Here is what I got for 12 crystals that contain zinc. The table lists their mean nearest-neighbour distance, transverse speed of sound, bulk modulus and Poisson's ratio, all calculated with SevenNet-0 in SevenNet.

| crystal | mean nearest-neighbour distance (Å) | transverse speed of sound (km/s) | bulk modulus (GPa) | Poisson's ratio |
|---|---|---|---|---|
| Zn2SiGeN4 (Pc) | 1.86 | 4.14 | 177.3 | 0.2785 |
| ZnSiN2 (R3m) | 1.80 | 4.07 | 177.1 | 0.3096 |
| Zn2SiSnO6 (P2_1/c) | 1.89 | 3.88 | 197.9 | 0.2952 |
| MgZnSi2O6 (I222) | 1.70 | 3.37 | 116.6 | 0.3754 |
| Zn2GaNO2 (Cmc2_1) | 1.94 | 3.00 | 139.5 | 0.3390 |
| Mg2Zn3CdO6 (Cm) | 2.01 | 2.77 | 117.9 | 0.3585 |
| MgZn2CdO4 (Cm) | 2.02 | 2.56 | 116.0 | 0.3685 |
| ZnGeO3 (R-3) | 1.92 | 2.45 | 162.6 | 0.3972 |
| ZnCdO2 (R3m) | 2.05 | 2.07 | 106.7 | 0.3889 |
| ZnCd3TeSe3 (R3m) | 2.60 | 1.60 | 43.6 | 0.3580 |
| Zn5HgTe6 (Cm) | 2.69 | 1.57 | 41.4 | 0.3445 |
| Zr3HfNb2Zn6 (Cmm2) | 2.76 | 1.23 | 74.7 | 0.4243 |

As a rough trend, the entries with a larger mean nearest-neighbour distance have a lower transverse speed of sound. It doesn't hold for every pair. For Zn2SiGeN4 I get a mean nearest-neighbour distance of 1.86 Å and a transverse speed of sound of 4.14 km/s, for MgZnSi2O6 a mean nearest-neighbour distance of 1.70 Å and a transverse speed of sound of 3.37 km/s, so Zn2SiGeN4 has the larger mean nearest-neighbour distance but its transverse speed of sound is higher.